# Table of volume per atom, Fermi velocity and density of states near the Fermi level: crystals that contain molybdenum

For 8 crystals that contain molybdenum, volume per atom, Fermi velocity and density of states near the Fermi level were calculated with LAK, using VASP. The table gives the results.

```
crystal	structure	volume per atom (Å³)	mean Fermi velocity (×10⁵ m/s)	DOS within 0.2 eV of the Fermi level (states/eV per atom)
NbMo	CsCl type	17.4	7.714	0.63
TaW2Mo	P4/mmm	16.9	7.655	0.34
MoSb	WC type	20.4	5.693	0.42
NbPtMo2	P4/mmm	16.6	4.955	0.95
Ti2RuMo	Heusler	15.7	4.494	1.01
PtMo	Pmma	15.6	4.368	0.59
TiMo	R-3m	17.0	4.053	1.13
MoC	NiAs type	10.7	3.614	0.38
```

Here the Fermi velocity varies without a clear connection to the density of states near the Fermi level. The density of states near the Fermi level ranges from 0.34 states/eV per atom for TaW2Mo to 1.13 states/eV per atom for TiMo.